Calculated outward shift of the neighbours, defect formation energy, maximum shift of a host atom and gap between filled and empty levels of point defects in crystals that contain sulfur

For each of 12 point defects in crystals that contain sulfur, we calculated the outward shift of the neighbours, defect formation energy, maximum shift of a host atom and gap between filled and empty levels with PBE+D3(BJ), using GPAW, and the results are collected in the table below.

```
crystal    crystal structure                                                                  defect  mean outward shift of neighbours (Å)  defect formation energy (eV)  max. shift of a host atom (Å)  gap between filled and empty levels (eV)
TiSnSe3S                P3m1                                      Se-on-S antisite, cell of 24 atoms                                   0.0                          0.38                           0.06                                      0.03
W2Se3S                 P-6m2                              Se vacancy (site 1 of 3), cell of 35 atoms                                  −0.1                          3.00                           0.09                                      0.61
W3MoSe6S2                 Pm                        Mo-on-W antisite (site 2 of 3), cell of 24 atoms                                   0.0                         −0.34                           0.01                                      0.77
Hf2Se3S                 P3m1                              Se vacancy (site 6 of 6), cell of 35 atoms                                   0.3                          3.65                           0.32                                      0.00
W2TeS3                  Imm2                               W vacancy (site 3 of 3), cell of 23 atoms                                   0.0                          6.07                           0.12                                      0.00
Ga4Se3S                 P3m1                        S-on-Se antisite (site 2 of 3), cell of 32 atoms                                   0.0                         −0.33                           0.03                                      0.92
Al4TeSe2S               P3m1                                             S vacancy, cell of 31 atoms                                  −0.2                          4.10                           0.22                                      0.35
Al4Se3S                 P3m1                              Se vacancy (site 1 of 3), cell of 31 atoms                                  −0.3                          3.23                           0.26                                      0.74
WMoSe2S2               P-6m2  Mo vacancy, −1.5% biaxial strain in the (0001) plane, cell of 23 atoms                                  −0.1                          4.93                           0.10                                      0.00
WMoS4                    R3m                                             W vacancy, cell of 23 atoms                                   0.0                          6.41                           0.08                                      0.00
Al2SeS                 P-6m2                                      Se-on-S antisite, cell of 32 atoms                                   0.0                          0.53                           0.05                                      1.13
ZrSnSe2S2                 Pm                                            Zr vacancy, cell of 23 atoms                                   0.0                          6.56                           0.78                                      0.20
```

Crystals with a higher defect formation energy tend to have a larger maximum shift of a host atom as well, although the trend is not strict. One exception is worth pointing out: the W vacancy in WMoS4 has a higher defect formation energy than the Se vacancy in Al4Se3S (6.41 eV against 3.23 eV), but its maximum shift of a host atom is smaller, 0.08 Å compared with 0.26 Å. We see a further exception when the W vacancy in W2TeS3 is compared with the Se vacancy in Hf2Se3S. Here the W vacancy in W2TeS3 has the higher defect formation energy, 6.07 eV against 3.65 eV for the Se vacancy in Hf2Se3S. Its maximum shift of a host atom, however, is smaller: 0.12 Å for the W vacancy in W2TeS3 and 0.32 Å for the Se vacancy in Hf2Se3S. Of all the crystals in the table, the Zr vacancy in ZrSnSe2S2 has the largest maximum shift of a host atom, at 0.78 Å, and the Mo-on-W antisite in W3MoSe6S2 the smallest maximum shift of a host atom, at 0.01 Å.

All defects considered here are neutral, and their energies refer to atoms exchanged with the pure elements.